Crystals that contain carbon: density and minimum optical phonon frequency

We calculated the density and minimum optical phonon frequency of 9 crystals that contain carbon with PBEsol, using VASP 6.6.1, and the results are listed below.

| crystal | structure | density (g/cm³) | min. optical phonon at Γ (cm⁻¹) |
|---|---|---|---|
| CaScGaC2 | P-4m2 | 3.6 | -104.31 |
| ZnSe3C | R-3c | 5.3 | -53.11 |
| Hf2CO6 | C222 | 4.9 | -46.21 |
| HgSiCS | P3m1 | 7.2 | 40.81 |
| Si3PbC4 | Amm2 | 5.8 | 118.53 |
| GeC5 | P3m1 | 4.8 | 225.60 |
| Sc4CN3 | Pm-3m | 4.2 | 255.77 |
| VMnC2 | P-6m2 | 6.5 | 287.74 |
| LiC | Immm | 1.4 | 290.51 |

The highest density in the table belongs to HgSiCS (7.2 g/cm³). The lowest density belongs to LiC (1.4 g/cm³). We do not see any clear link between density and minimum optical phonon frequency for these crystals.

A word on reading the table: frequencies listed as negative are really imaginary. Their presence tells us that this form of the structure is not stable.